Each row is one of 8 crystals that contain boron, and the columns give its heat capacity at 300 K, linear thermal expansion coefficient at 300 K, entropy at 298 K and shear modulus as calculated with PBEsol using Quantum ESPRESSO 7.5.

```
crystal              isobaric heat capacity at 300 K (J/(K·mol of atoms))  linear thermal expansion at 300 K (×10⁻⁶/K)  entropy at 298 K (J/(K·mol of atoms))  shear modulus (GPa)
ZrHf2B6 (R-3m)                                                      16.10                                          4.7                                  13.10               248.55
ZrTi2B6 (R-3m)                                                      15.14                                          4.7                                  10.10               253.05
Sc2ZrB6 (R-3m)                                                      16.22                                          5.2                                  11.23               221.06
InB3As4 (P-43m)                                                     20.27                                          5.5                                  22.78                65.36
TaMo2B6 (R-3m)                                                      16.93                                          6.2                                  15.64               179.92
Zr2AlB6 (R-3m)                                                      16.31                                          6.2                                  12.49               193.02
Be2B (antifluorite)                                                 15.49                                          8.0                                   8.82               114.30
Sc3InB (Pm-3m)                                                      22.95                                          9.0                                  30.56                57.37
```

Start with the extremes: the shear modulus is highest for ZrTi2B6, at 253.05 GPa, and lowest for Sc3InB, at 57.37 GPa. Crystals with a larger linear thermal expansion coefficient at 300 K mostly have a lower shear modulus.

InB3As4 and TaMo2B6 break the rule: TaMo2B6 has a larger linear thermal expansion coefficient at 300 K (6.2 ×10⁻⁶/K against 5.5 ×10⁻⁶/K) and still a higher shear modulus (179.92 GPa against 65.36 GPa). Averaged over the 4 crystals that contain zirconium, the shear modulus is 228.92 GPa. The remaining crystals average 104.24 GPa.